Using r2SCAN calculations run in GPAW, the maximum gap near the Fermi level and substitution energy were determined for 14 point defects in crystals that contain germanium. The results are shown below.

| crystal | crystal structure | defect | max. gap near the Fermi level (eV) | substitution energy (eV) |
|---|---|---|---|---|
| GeN2 | Pa-3 | F-doped, cell of 24 atoms | 2.57 | -1.093 |
| Si5GeN8 | Cc | O-doped, cell of 28 atoms | 4.26 | 1.431 |
| Si9Ge | I-4 | Sb-doped, cell of 30 atoms | 0.71 | 1.062 |
| Ge | diamond | Ta-doped, cell of 32 atoms | 0.35 | 3.212 |
| Si5Ge9 | R3m | Sb-doped, cell of 42 atoms | 0.68 | 1.181 |
| CaHgGeSe3 | P-6 | In-doped, cell of 36 atoms | 0.73 | -0.694 |
| GeSnO4 | P2/c | H-doped, cell of 24 atoms | 2.61 | 4.788 |
| SiGe | zinc blende | Ga-doped, cell of 32 atoms | 0.76 | 0.156 |
| GeC | P3m1 | Ga-doped, cell of 30 atoms | 2.05 | 1.006 |
| GeSnTeS | R3m | Se-doped, cell of 28 atoms | 0.58 | -0.287 |
| Si3Ge3N8 | Imm2 | Bi-doped, cell of 28 atoms | 0.95 | 5.041 |
| MnGeO3 | R-3 | B-doped, cell of 40 atoms | 1.79 | 0.059 |
| Al6Ge5 | R-3c | Sn-doped, cell of 44 atoms | 0.48 | 1.054 |
| GeO2 | rutile | Nb-doped, cell of 24 atoms | 2.02 | -2.199 |

Comparing the substitution energy with the maximum gap near the Fermi level across the table reveals no clear trend. Among all entries, the highest substitution energy is found for Bi-doped Si3Ge3N8 and the lowest substitution energy for Nb-doped GeO2, with values of 5.041 eV and -2.199 eV respectively. Defect energies are stated for neutral defects, with atoms exchanged with the pure elements.